## Results for crystals that contain boron: density and volume per atom

For 7 crystals that contain boron, the table gives the density and volume per atom. These are calculated values, obtained with PET-MAD-S 1.6 in UPET 0.3.1. The mean atomic mass is included for reference and follows from the formula, not from any calculation. One caution: calculations of this type do not show which of these crystals can be made, and some of them exist only on paper.

```
crystal           mean atomic mass (u)  density (g/cm³)  volume per atom (Å³)
B2PN (Ima2)                       16.7            3.124                   8.9
Sc2AlBN4 (Cm)                     23.0            3.398                  11.2
AlBN2 (P-4m2)                     16.5            3.400                   8.0
Al2BAs3 (Imm2)                    48.3            4.093                  19.6
ZnHgSi2B4C2 (Pm)                  38.9            4.920                  13.1
GaBSbAs (Pmm2)                    69.3            5.646                  20.4
ZrWB4 (P-6m2)                     53.1            8.750                  10.1
```

Of all the crystals listed, GaBSbAs has the largest volume per atom (20.4 Å³) and AlBN2 the smallest (8.0 Å³). The mean atomic mass and the volume per atom tend to move in the same direction here, so crystals with a higher mean atomic mass generally have a larger volume per atom.

Compare ZrWB4 and ZnHgSi2B4C2. The mean atomic mass is higher for ZrWB4 (53.1 u against 38.9 u), but the volume per atom of ZrWB4 is smaller (10.1 Å³ against 13.1 Å³), contrary to the trend. The 3 crystals that contain nitrogen have a mean volume per atom of 9.4 Å³, and the others one of 15.8 Å³.